For 10 crystals of space group P3m1 I calculated the density, maximum atomic spin moment and mean nearest-neighbour distance with PBE, running the calculations in VASP 6.6.1. The table lists the results. Unlike the other columns, the mean atomic mass needs no calculation beyond the formula. PBE usually gives volumes slightly larger than measured ones, and so densities that are slightly too low.

| crystal | density (g/cm³) | max. spin moment of an atom (μB) | mean atomic mass (u) | mean nearest-neighbour distance (Å) |
|---|---|---|---|---|
| Fe2NiIr | 12.04 | 2.67 | 91 | 2.561 |
| ZrCrMoN3 | 7.49 | 2.42 | 47 | 2.136 |
| Co5Ag6Ir | 10.64 | 1.87 | 95 | 2.624 |
| Ta5Cr3Al2C6 | 10.28 | 1.80 | 74 | 2.225 |
| CrFeN2 | 5.61 | 1.72 | 34 | 1.858 |
| ZrCrMo4N6 | 8.31 | 1.42 | 51 | 2.156 |
| CrFeCN | 5.80 | 1.33 | 33 | 1.906 |
| TaCrMo4N6 | 9.72 | 1.32 | 58 | 2.150 |
| Fe6Si3Ge2Sn | 6.73 | 1.25 | 57 | 2.409 |
| AlNi2Ag | 7.68 | 0.35 | 63 | 2.528 |

Crystals with a higher mean atomic mass mostly have a larger mean nearest-neighbour distance as well. Against this tendency, the mean nearest-neighbour distance of Ta5Cr3Al2C6 (2.225 Å) is smaller than that of Fe6Si3Ge2Sn (2.409 Å), although Ta5Cr3Al2C6 has a higher mean atomic mass (74 u against 57 u). I find the largest mean nearest-neighbour distance for Co5Ag6Ir (2.624 Å) and the smallest mean nearest-neighbour distance for CrFeN2 (1.858 Å).